Here we collect the densities of 15 crystals that contain oxygen. The values come from calculations with PBE, run in VASP. The mean atomic mass comes from the chemical formula, not from the calculations.

| crystal | structure | density (g/cm³) | mean atomic mass (u) |
|---|---|---|---|
| HfO3 | Pm-3n | 10.8 | 56.62 |
| Zn4O | P3m1 | 6.3 | 55.50 |
| ScGaO | P4/nmm | 4.5 | 43.56 |
| SbTe2O3 | P4mm | 6.2 | 70.83 |
| Zn3SnO | Pm | 6.3 | 66.17 |
| AlO4 | F-43m | 3.2 | 18.20 |
| CaNb2O5 | P6/mmm | 3.4 | 38.24 |
| SrHf2O5 | Cmcm | 7.0 | 65.57 |
| Zr3O8 | P-1 | 4.8 | 36.51 |
| AlO2 | Cmcm | 3.7 | 19.66 |
| LiGaO4 | P4/mmm | 4.1 | 23.44 |
| Ta2O5 | Pmmm | 8.0 | 63.13 |
| GaInCd2O4 | P4/mmm | 7.0 | 59.17 |
| ZrPbO4 | P4/mmm | 8.3 | 60.40 |
| GdO | zinc blende | 7.3 | 86.62 |

Of all crystals here, HfO3 has the highest density, with 10.8 g/cm³. At the other end is AlO4, with 3.2 g/cm³. Crystals with a higher mean atomic mass mostly have a higher density as well. SbTe2O3 and HfO3 go against this trend. SbTe2O3 has the higher mean atomic mass of the two, 70.83 u against 56.62 u. Yet its density is lower: 6.2 g/cm³ against 10.8 g/cm³. The volume per atom of SbTe2O3 is 18.85 Å³, against 8.74 Å³ for HfO3. This explains why SbTe2O3 is the less dense of the two, even with its heavier atoms.